Densities of states near the Fermi level across crystals of space group P-6m2

This section reports the densities of states near the Fermi level of 13 crystals of space group P-6m2. The values were computed at the vdW-DF level using SIESTA 5.4.2. The geometries used here come from an earlier relaxation with PBE+D3(BJ). The mean atomic mass requires no calculation of the crystal. It is fixed by the composition.

| crystal | DOS within 0.2 eV of the Fermi level (states/eV per atom) | mean atomic mass (u) |
|---|---|---|
| YAsTe2Se2 | 0.63 | 96.2 |
| VWSe2S2 | 0.36 | 76.1 |
| TaWSe2S2 | 0.43 | 97.8 |
| GaTlTe2 | 0.10 | 132.3 |
| ZrReS4 | 0.53 | 67.6 |
| NbWSe2S2 | 0.49 | 83.1 |
| YTaTe2Se2 | 0.91 | 113.8 |
| TiReSe2S2 | 0.69 | 76.0 |
| GaHgTe2 | 0.12 | 131.4 |
| ReWSe2S2 | 0.51 | 98.7 |
| YNbTe2Se2 | 0.97 | 99.2 |
| YPTe2Se2 | 0.43 | 88.8 |
| TiMoTe2Se2 | 0.47 | 92.8 |

There is no discernible relation between the mean atomic mass and the density of states near the Fermi level in these data. The density of states near the Fermi level ranges from 0.10 states/eV per atom for GaTlTe2 to 0.97 states/eV per atom for YNbTe2Se2.